Here we compare static permittivity, refractive index and band gap for 11 crystals that contain lead. The values come from calculations with PBEsol, run in VASP 6.6.1.

| crystal | static relative permittivity | long-wavelength refractive index | band gap (eV) |
|---|---|---|---|
| CaPbO3 (R-3) | 13 | 2.22 | 1.5 |
| Si4PbC5 (I-4) | 13 | 2.94 | 1.8 |
| Nb2PbO6 (P-31m) | 44 | 2.40 | 2.0 |
| La2TiPbO6 (R-3) | 77 | 2.52 | 2.0 |
| PbBrF (P4/nmm) | 40 | 2.36 | 2.5 |
| K2GePbO4 (C2) | 14 | 1.96 | 2.8 |
| Pb2SeSO6 (Pm) | 35 | 2.18 | 2.9 |
| PbSO3 (P2_1/m) | 33 | 2.14 | 3.3 |
| SrPbF4 (P4/mmm) | 16 | 1.68 | 4.1 |
| PbF2 (Pnma) | 37 | 1.93 | 4.2 |
| Ca3PbF8 (Pm-3m) | 11 | 1.61 | 4.9 |

Crystals with a larger band gap mostly have a lower refractive index. The trend is not strict. One exception is La2TiPbO6 compared with CaPbO3. The band gap of La2TiPbO6 is larger (2.0 eV against 1.5 eV). Its refractive index, 2.52, is still higher than the 2.22 of CaPbO3. At the top of the range is Si4PbC5, with the highest refractive index: 2.94. At the bottom is Ca3PbF8, with 1.61.

Keep in mind one limit. These calculations cannot tell whether every crystal here can be made. Some of them exist only on paper.